None of the numbers in this table were measured. They are the maximum shift of a host atom and defect formation energy of 10 point defects in crystals that contain aluminium, computed with MACE-MPA-0 in MACE.

| crystal | crystal structure | defect | max. shift of a host atom (Å) | defect formation energy (eV) |
|---|---|---|---|---|
| ScAl3N4 | Pmm2 | Sc vacancy, cell of 31 atoms | 0.263 | 8.13 |
| Al4GaN5 | R3m | Ga vacancy, cell of 39 atoms | 0.234 | 6.89 |
| ScAlIn2O6 | R3 | In vacancy (site 2 of 2), cell of 39 atoms | 0.245 | 6.63 |
| Al4GaAs5 | R3m | Al interstitial, cell of 31 atoms | 0.175 | 2.02 |
| Lu2AlGaB8 | Amm2 | B vacancy (site 1 of 5), cell of 23 atoms | 0.212 | 1.57 |
| AlN | wurtzite | Li interstitial, cell of 37 atoms | 0.123 | 1.54 |
| InAlSb2 | R3m | Sb-on-Al antisite, cell of 28 atoms | 0.261 | 1.06 |
| AlP | NiAs type | P-on-Al antisite, cell of 72 atoms | 0.060 | 1.03 |
| Al5Co2 | P6_3/mmc | Co-on-Al antisite (next to 8 Al and 4 Co), cell of 28 atoms | 0.170 | -0.18 |
| ScAlN2 | P3m1 | O interstitial, cell of 37 atoms | 0.714 | -0.46 |

- Knowing the maximum shift of a host atom of a crystal here tells us little about its defect formation energy.
- The Sc vacancy in ScAl3N4 and the Sb-on-Al antisite in InAlSb2 are a near match in maximum shift of a host atom (0.263 Å and 0.261 Å) but not in defect formation energy, which is 8.13 eV for the Sc vacancy in ScAl3N4 and 1.06 eV for the Sb-on-Al antisite in InAlSb2.
- Of all the crystals in the table, the Sc vacancy in ScAl3N4 has the highest defect formation energy, at 8.13 eV, and the O interstitial in ScAlN2 has the lowest, at -0.46 eV.
- On average, the defect formation energy is 4.77 eV for the 3 crystals that contain scandium and 1.99 eV for the remaining ones.

Each defect here is neutral, and its energy is defined with respect to the pure elements, with which atoms are exchanged.